**Table of band gap and density: crystals that contain oxygen**

Below are the band gap and density of 13 crystals that contain oxygen, as calculated using PBE+D3 in GPAW.

| crystal | band gap (eV) | density (g/cm³) |
|---|---|---|
| Au2SeO2 (I4/mmm) | 0.0 | 11.317 |
| CsAuO (Cmcm) | 1.7 | 6.078 |
| MgGa3InCdO8 (R3m) | 1.8 | 5.881 |
| K2HgO2 (I4/mmm) | 2.2 | 4.721 |
| Li3Al2GaO6 (C2/m) | 2.4 | 4.183 |
| Li2ZnGe2O6 (P2) | 2.7 | 3.321 |
| Mg3ZnO4 (Pmmm) | 3.0 | 4.416 |
| SiAs2O7 (P6_3/m) | 3.0 | 3.627 |
| SrO (rock salt) | 3.4 | 5.002 |
| MgO (zinc blende) | 3.6 | 2.770 |
| LiHO (P4/nmm) | 4.3 | 1.517 |
| Li2O (antifluorite) | 5.0 | 2.041 |
| SiO2 (P6_222) | 5.5 | 2.361 |

The band gap ranges from 0.0 eV for Au2SeO2 to 5.5 eV for SiO2. A larger band gap tends to go with a lower density, although not in every case. This does not hold for every pair. SrO has the larger band gap (3.4 eV against 2.4 eV for Li3Al2GaO6), yet its density is higher: 5.002 g/cm³ against 4.183 g/cm³.